Here are the calculated Poisson's ratio, Young's modulus and volume per atom of 6 crystals of space group Fm-3m that contain oxygen. Method: r2SCAN+rVV10, run in the unnamed plane-wave code.

```
crystal    Poisson's ratio  Young's modulus (GPa)  volume per atom (Å³)
Sr2HfGeO6             0.25                  290.9                 12.22
Ba2TaAlO6             0.25                  274.8                 12.56
Ba2NbAlO6             0.25                  271.9                 12.57
TaAlPb2O6             0.28                  265.6                 11.97
Ba2TiPbO6             0.25                  231.9                 13.99
Sr2HfPbO6             0.28                  211.5                 14.36
```

In most cases, the crystal with the larger volume per atom has the lower Young's modulus. Ba2TaAlO6 and TaAlPb2O6 break the trend. With 12.56 Å³, the volume per atom of Ba2TaAlO6 is larger than the 11.97 Å³ of TaAlPb2O6. The Young's modulus of Ba2TaAlO6 is higher, though: 274.8 GPa against 265.6 GPa. The mean volume per atom is 12.37 Å³ for the 3 crystals that contain aluminium and 13.52 Å³ for the rest.